# Values of formation energy, mean nearest-neighbour distance and density for crystals that contain strontium

In the following table, 10 crystals that contain strontium are compared by their formation energy, mean nearest-neighbour distance and density, as calculated with PET-MAD-S 1.6 in UPET 0.3.1.

```json
[
  {"crystal": "Sr2ZnPt", "structure": "R3m", "formation energy (eV/atom)": -0.657, "mean nearest-neighbour distance (Å)": 2.89, "density (g/cm³)": 5.43},
  {"crystal": "SrHF", "structure": "half-Heusler", "formation energy (eV/atom)": -2.460, "mean nearest-neighbour distance (Å)": 2.51, "density (g/cm³)": 3.69},
  {"crystal": "Sr2CaCl6", "structure": "I4/mmm", "formation energy (eV/atom)": -2.604, "mean nearest-neighbour distance (Å)": 2.79, "density (g/cm³)": 2.72},
  {"crystal": "BaSr4", "structure": "R-3m", "formation energy (eV/atom)": 0.011, "mean nearest-neighbour distance (Å)": 4.31, "density (g/cm³)": 2.82},
  {"crystal": "SrSnSe2", "structure": "R-3m", "formation energy (eV/atom)": -1.357, "mean nearest-neighbour distance (Å)": 3.07, "density (g/cm³)": 5.15},
  {"crystal": "SrCaBi", "structure": "Imm2", "formation energy (eV/atom)": -0.922, "mean nearest-neighbour distance (Å)": 3.35, "density (g/cm³)": 5.15},
  {"crystal": "Sr2Ca2SiGe", "structure": "Pmn2_1", "formation energy (eV/atom)": -0.650, "mean nearest-neighbour distance (Å)": 3.12, "density (g/cm³)": 3.25},
  {"crystal": "SrCaAsBr", "structure": "P4/mmm", "formation energy (eV/atom)": -1.785, "mean nearest-neighbour distance (Å)": 3.05, "density (g/cm³)": 3.99},
  {"crystal": "Ba2SrSc2S6", "structure": "I4mm", "formation energy (eV/atom)": -2.343, "mean nearest-neighbour distance (Å)": 2.62, "density (g/cm³)": 3.57},
  {"crystal": "BaSrF4", "structure": "Pmn2_1", "formation energy (eV/atom)": -4.208, "mean nearest-neighbour distance (Å)": 2.52, "density (g/cm³)": 5.08}
]
```

As a rule, though with some exceptions, the mean nearest-neighbour distance is larger for crystals whose formation energy is higher. Against this tendency, the mean nearest-neighbour distance of Sr2ZnPt is smaller than that of SrSnSe2, 2.89 Å as opposed to 3.07 Å, even though Sr2ZnPt has the higher formation energy of the two (−0.657 eV/atom as opposed to −1.357 eV/atom).